## Table of maximum gap near the Fermi level, distance to the site's neighbours and change in volume per atom for point defects in crystals that contain gallium

The table lists maximum gap near the Fermi level, distance to the site's neighbours and change in volume per atom for 7 point defects in crystals that contain gallium. All values were calculated at the PBEsol level with Quantum ESPRESSO 7.5.

```
crystal    crystal structure                                             defect  max. gap near the Fermi level (eV)  mean distance to neighbours (Å)  change in volume (%)
GaP                    I-4m2    25% Zn, +1.5% biaxial strain in the (001) plane                                1.17                           2.3447                  -1.1
GaN                 wurtzite                         Si-doped, cell of 36 atoms                                1.91                           1.7872                   0.0
ScGa2InN4                 Pm                          S-doped, cell of 32 atoms                                1.22                           2.4361                   4.2
Al5GaN6                 P3m1                                             20% Si                                2.70                           1.8528                  -0.1
AlGa3P4                P-42m  16.7% Si, +2.4% biaxial strain in the (001) plane                                0.87                           2.3241                  -1.6
GaInO3                   R3c                                           12.5% Mo                                1.93                           2.0981                   0.0
GaIn2P3                 P3m1                         Mg-doped, cell of 24 atoms                                0.62                           2.4885                  -0.7
```

- In most cases, the larger the distance to the site's neighbours, the smaller the maximum gap near the Fermi level.
- S-doped ScGa2InN4 and AlGa3P4 with 16.7% Si do not follow this tendency. The distance to the site's neighbours of S-doped ScGa2InN4 is larger (2.4361 Å vs. 2.3241 Å), yet its maximum gap near the Fermi level is larger than that of AlGa3P4 with 16.7% Si (1.22 eV vs. 0.87 eV).
- The largest maximum gap near the Fermi level in the table is that of Al5GaN6 with 20% Si (2.70 eV), the smallest that of Mg-doped GaIn2P3 (0.62 eV).
- The 3 crystals that contain phosphorus have a mean maximum gap near the Fermi level of 0.89 eV. For the others, the mean is 1.94 eV.